For 10 crystals of three elements, the minimum direct gaps were calculated with revPBE, using FLEUR, and are listed in the table. Structural relaxation was done beforehand, with rev-vdW-DF2. The mean atomic mass is not a result of the calculations. It follows directly from the formula.

```
crystal           mean atomic mass (u)  minimum direct gap (eV)
CdGe2I6 (P-3m1)                  113.2                     2.10
Hf3Se2S4 (P3m1)                   91.3                     1.36
Sn3Se2S4 (P3m1)                   71.4                     1.20
ZrHfSe4 (P-3m1)                   97.6                     1.09
ZrSnSe4 (P-3m1)                   87.6                     0.87
GeBi4Te7 (P-3m1)                 150.1                     0.46
CrWSe4 (P-6m2)                    92.0                     0.43
PbBi4Te7 (P-3m1)                 161.4                     0.42
CdBi4Te7 (P-3m1)                 153.5                     0.37
Pb2TeSe (P4/mmm)                 155.2                     0.21
```

Crystals with a larger minimum direct gap tend to have a lower mean atomic mass. The trend does not hold for CdGe2I6 and ZrSnSe4. Although CdGe2I6 has a larger minimum direct gap (2.10 eV versus 0.87 eV), its mean atomic mass is higher, at 113.2 u compared with 87.6 u.